Collected here are the band gap and volume per atom of 13 crystals of 5 elements, as obtained from LAK calculations in VASP 6.6.1. The mean atomic mass in the table is not a result of the calculations but follows from the formula.

\begin{tabular}{lrrrr}
\hline
crystal & structure & mean atomic mass (u) & band gap (eV) & volume per atom (Å³) \\
\hline
KLaTiNbO6 & F-43m & 41.48 & 0.00 & 12.8 \\
Ba3Ca3GaBiO2 & P-4m2 & 84.29 & 0.00 & 28.3 \\
AlGaIn4As2P4 & Cm & 69.14 & 1.26 & 25.6 \\
AlGaIn2AsP3 & Amm2 & 61.77 & 1.40 & 24.4 \\
BaNaRePbO6 & F-43m & 64.97 & 2.22 & 14.3 \\
BaSrZrPbO6 & F-43m & 61.94 & 2.70 & 15.4 \\
BaSrHfPbO6 & F-43m & 70.66 & 2.75 & 15.1 \\
ZrTiSnPb3O9 & Cm & 68.23 & 3.23 & 14.1 \\
BaSrScNbO6 & R3 & 45.88 & 3.37 & 14.1 \\
KLaTiSnO6 & F-43m & 44.06 & 3.49 & 12.9 \\
BaSrZrHfO6 & F-43m & 59.07 & 4.11 & 14.7 \\
Na2AsPH8O10 & Pm & 14.54 & 4.94 & 9.7 \\
BaSrZrSnO6 & F-43m & 53.09 & 5.12 & 14.4 \\
\hline
\end{tabular}

At one end of the range lies Ba3Ca3GaBiO2, with a volume per atom of 28.3 Å³. At the other lies Na2AsPH8O10, with 9.7 Å³. Where the volume per atom is larger, the mean atomic mass is mostly higher too. Compared with ZrTiSnPb3O9, BaSrZrHfO6 has the larger volume per atom (14.7 Å³ against 14.1 Å³). Even so, its mean atomic mass is lower: 59.07 u against 68.23 u. In the comparison of AlGaIn2AsP3 with BaNaRePbO6, the tendency is broken once more. Here AlGaIn2AsP3 has the larger volume per atom of the two, at 24.4 Å³ against 14.3 Å³, whereas its mean atomic mass of 61.77 u is lower than the 64.97 u of BaNaRePbO6. The 3 crystals that contain gallium have a mean volume per atom of 26.1 Å³, the others one of 13.8 Å³.